The table lists the calculated density, phonon-limited hole mobility at 300 K and lattice parameter a of 7 crystals of space group R3m that contain sulfur, obtained with r2SCAN+D3(BJ) in VASP. For the mobility, the bands were fitted to HSE06 in VASP, and the electron–phonon couplings come from a GGA in Quantum ESPRESSO.

```
crystal,density (g/cm³),hole mobility at 300 K (cm²/(V s)),a (Å)
In2SeS,5.069,90.8,3.9445
InS,4.623,76.5,3.8705
Ga2SeS,4.510,79.4,3.6665
Al2SeS,2.951,37.7,3.6461
GaS,3.945,66.7,3.5769
WTeS,8.894,167.9,3.3470
MoSeS,6.025,206.2,3.2371
```

Crystals with a higher density generally have a higher phonon-limited hole mobility at 300 K. Although the density of InS is higher than that of Ga2SeS (4.623 g/cm³ against 4.510 g/cm³), its phonon-limited hole mobility at 300 K is lower (76.5 cm²/(V s) against 79.4 cm²/(V s)).

Of the crystals listed, MoSeS has the highest phonon-limited hole mobility at 300 K (206.2 cm²/(V s)) and Al2SeS the lowest phonon-limited hole mobility at 300 K (37.7 cm²/(V s)). The series Al2SeS 37.7 cm²/(V s), Ga2SeS 79.4 cm²/(V s), In2SeS 90.8 cm²/(V s), differing by one element down a group, shows a phonon-limited hole mobility at 300 K rising at every step.